### Computed volume per atom and density for crystals of space group I-4m2 that contain lead

For 11 crystals of space group I-4m2 that contain lead, the volume per atom and density were calculated with PBEsol in SIESTA 5.4.2. The values are collected in the following table. The mean atomic mass follows from the chemical formula, so it does not depend on the calculations.

| crystal | volume per atom (Å³) | mean atomic mass (u) | density (g/cm³) |
|---|---|---|---|
| SrCu4PbO4 | 14.45 | 61 | 7.04 |
| GePb3C2 | 23.28 | 120 | 8.54 |
| SiPb | 24.00 | 118 | 8.14 |
| SnPb | 29.65 | 163 | 9.13 |
| SnPb4Se5 | 31.21 | 134 | 7.14 |
| Ge5SnPb4 | 31.68 | 131 | 6.87 |
| PbBi2Te4 | 35.39 | 162 | 7.61 |
| ZnPb4Se5 | 35.57 | 129 | 6.02 |
| Pb5SeS4 | 36.54 | 124 | 5.65 |
| Sn4Pb | 36.73 | 136 | 6.17 |
| CdPb4Se5 | 37.23 | 134 | 5.96 |

Of all entries, SnPb shows the highest density and Pb5SeS4 the lowest, with values of 9.13 g/cm³ and 5.65 g/cm³. The volume per atom and the density tend to move in opposite directions: where the volume per atom is larger, the density is mostly lower. The comparison of SnPb with SrCu4PbO4 departs from the trend: the volume per atom is 29.65 Å³ for SnPb and 14.45 Å³ for SrCu4PbO4, but the density is 9.13 g/cm³ and 7.04 g/cm³, so SnPb has the higher value. SnPb is denser than SrCu4PbO4 even though each of its atoms occupies more volume. The reason is the higher mean atomic mass of SnPb, 163 u, against 61 u for SrCu4PbO4. PbBi2Te4 and ZnPb4Se5 have nearly the same volume per atom, 35.39 Å³ and 35.57 Å³, but clearly different values of density, 7.61 g/cm³ and 6.02 g/cm³.